Young's modulus and elastic constant C13 of crystals of space group P-6m2

This report covers 13 crystals of space group P-6m2. Their Young's modulus and elastic constant C13 were obtained from SevenNet-l3i5 calculations carried out with SevenNet.

```
crystal,Young's modulus (GPa),C13 (GPa)
Nb3CN2,393.6,187.12
TaMoC2,390.4,140.85
Ta2Nb2CN3,319.6,277.55
Ta2NbVC4,280.2,98.60
TiCo6W,200.7,156.60
Mo2AlC,200.4,149.05
TiCo4Mo,180.1,149.71
Al2AgAuO4,151.6,80.37
Cu6PtRh,118.6,118.44
In2CdSnO6,75.3,77.98
Al3Cu5,70.4,67.41
Zn3AsP,59.9,32.44
Ba2Sc2As2C,48.4,31.99
```

The Young's modulus and the elastic constant C13 broadly move together here. Where the Young's modulus is higher, the elastic constant C13 is mostly higher too. An example that breaks the trend is TaMoC2, which has a higher Young's modulus than TiCo6W (390.4 GPa and 200.7 GPa) but an elastic constant C13 that is lower (140.85 GPa and 156.60 GPa). Likewise, Ta2NbVC4 has a higher Young's modulus than TiCo4Mo (280.2 GPa and 180.1 GPa), whereas its elastic constant C13, 98.60 GPa, is lower than the 149.71 GPa of TiCo4Mo. The highest Young's modulus belongs to Nb3CN2 (393.6 GPa), the lowest Young's modulus to Ba2Sc2As2C (48.4 GPa). Averaged over the 3 crystals that contain niobium, the Young's modulus is 331.1 GPa. For the remaining crystals the average is 149.6 GPa.